Computed energy above the bulk and layer spacing of selected sheets that contain sulfur

Below are the energy above the bulk and layer spacing of 19 sheets that contain sulfur. None of these values is measured: each was calculated with PET-OMAD-S+D3(BJ), using UPET.

```
crystal,form,energy above the bulk (J/m²),layer spacing (Å)
InS,3 layers,0.479,7.78
GaInS2,2 layers,0.484,7.65
In3Se2S,2 layers,0.496,8.00
Bi2S3,2 layers,0.565,8.95
Bi4SeS5,2 layers,0.576,9.02
Sb2S3,3 layers,0.588,8.87
HfSnSe2S2,4 layers,0.608,5.77
Cu2WS4,3 layers,0.619,4.80
Bi2TeSeS,2 layers,0.652,9.31
HfS2,3 layers,0.694,5.57
ZrHf2S6,2 layers,0.701,5.57
Sb2Te2S,2 layers,0.807,9.48
CaBiS2F,2 layers,0.887,13.46
BiSbTe2S,3 layers,0.917,9.53
WMo2S6,2 layers,0.920,5.83
MoS2,5 layers,0.920,5.83
WS2,3 layers,0.957,5.90
W2SeS3,5 layers,0.958,5.97
WSeS,5 layers,0.964,6.02
```

The largest layer spacing here is that of CaBiS2F, 13.46 Å, and the smallest is found for Cu2WS4, 4.80 Å. In this table there is no clear relation between the layer spacing and the energy above the bulk. Averaged over the 5 crystals that contain bismuth, the layer spacing is 10.05 Å. The remaining crystals average 6.65 Å.